### Minimum optical phonon frequency and density of states near the Fermi level across crystals of space group P4/mbm

The minimum optical phonon frequency and density of states near the Fermi level below are computed values. We got them with PBEsol in VASP, for 8 crystals of space group P4/mbm. The mean atomic mass is just the formula, worked out. No calculation needed.

| crystal | min. optical phonon at Γ (cm⁻¹) | DOS within 0.2 eV of the Fermi level (states/eV per atom) | mean atomic mass (u) |
|---|---|---|---|
| YB2C2 | 157 | 0.173 | 26.91 |
| Cr3B2 | 222 | 0.771 | 35.52 |
| LaB2C2 | 123 | 0.194 | 36.91 |
| Ti2RuSi2 | 64 | 0.650 | 50.59 |
| Al2Mo3 | 67 | 0.835 | 68.36 |
| Mo3P2 | -72 | 0.787 | 69.96 |
| LiLa2Rh2 | 31 | 0.762 | 98.12 |
| La2Pd2Bi | 52 | 0.671 | 139.93 |

Which crystal has the highest minimum optical phonon frequency? That's Cr3B2, at 222 cm⁻¹. The lowest belongs to Mo3P2, at -72 cm⁻¹. Now compare the minimum optical phonon frequency with the mean atomic mass. A higher minimum optical phonon frequency mostly comes with a lower mean atomic mass. But look at La2Pd2Bi and Mo3P2. La2Pd2Bi has the higher minimum optical phonon frequency, 52 cm⁻¹ against -72 cm⁻¹. Yet its mean atomic mass is higher: 139.93 u against 69.96 u. Here are the phonon frequencies. Watch for negative values. Each one marks an imaginary frequency. That tells us this form of the structure is not stable.